### Surface energy and mean nearest-neighbour distance of films that contain magnesium

This table holds surface energy and mean nearest-neighbour distance of 10 films that contain magnesium. Each value is a MACE-MPA-0 result from MACE 0.3.16.

| crystal | crystal structure | film | surface energy (J/m²) | mean nearest-neighbour distance (Å) |
|---|---|---|---|---|
| MgTiO3(100) | C2/m | 6.3 Å | 0.2 | 1.880 |
| Mg2Hg(100) | Pnma | 12.2 Å | 0.6 | 2.928 |
| Mg2Si(111) | antifluorite | 18.3 Å | 0.7 | 2.721 |
| MgZn2HgO4(11-20) | P3m1 | 6.7 Å | 0.7 | 1.966 |
| LiMg7(11-20) | P-6m2 | 4.8 Å | 0.7 | 3.110 |
| Li2MgZrO4(100) | I-4m2 | 8.4 Å | 0.7 | 2.055 |
| MgSiO3(11-20) | R3c | 9.8 Å | 0.9 | 1.747 |
| LaMg2Ni(001) | Cmcm | 8.2 Å | 1.0 | 2.733 |
| Mg4Zn3O7(001) | C2/m | 13.4 Å | 1.1 | 2.072 |
| MgZn4O5(100) | I-4 | 14.4 Å | 1.6 | 1.975 |

Across these crystals, mean nearest-neighbour distance does not follow surface energy in any clear way.